## Computed formation energy, lattice parameter a and minimum optical phonon frequency for crystals of space group R32

We used SIESTA with LDA to calculate the formation energy, lattice parameter a and minimum optical phonon frequency of 7 crystals of space group R32. The table shows the values.

| crystal | formation energy (eV/atom) | a (Å) | min. optical phonon at Γ (cm⁻¹) |
|---|---|---|---|
| AlGaSe3 | −0.68 | 6.420 | 74.17 |
| SnSb5 | 0.21 | 5.857 | −31.30 |
| YTlO3 | −2.53 | 5.706 | 109.11 |
| In5Sn | 0.02 | 5.702 | 24.22 |
| YInO3 | −3.00 | 5.593 | 140.31 |
| ZnSnO3 | −1.94 | 5.254 | 121.48 |
| AlGaO3 | −2.93 | 4.874 | 189.77 |

The formation energy is highest for SnSb5 and lowest for YInO3. The minimum optical phonon frequency tends to fall as the formation energy rises. An exception is ZnSnO3. Its formation energy is higher than that of YTlO3 (−1.94 eV/atom against −2.53 eV/atom), but its minimum optical phonon frequency is higher: 121.48 cm⁻¹ against 109.11 cm⁻¹. For the 4 crystals that contain oxygen, the mean formation energy is −2.60 eV/atom, against −0.15 eV/atom for the rest. We report imaginary phonon frequencies as negative values. Their presence indicates that the structure does not remain stable in this form.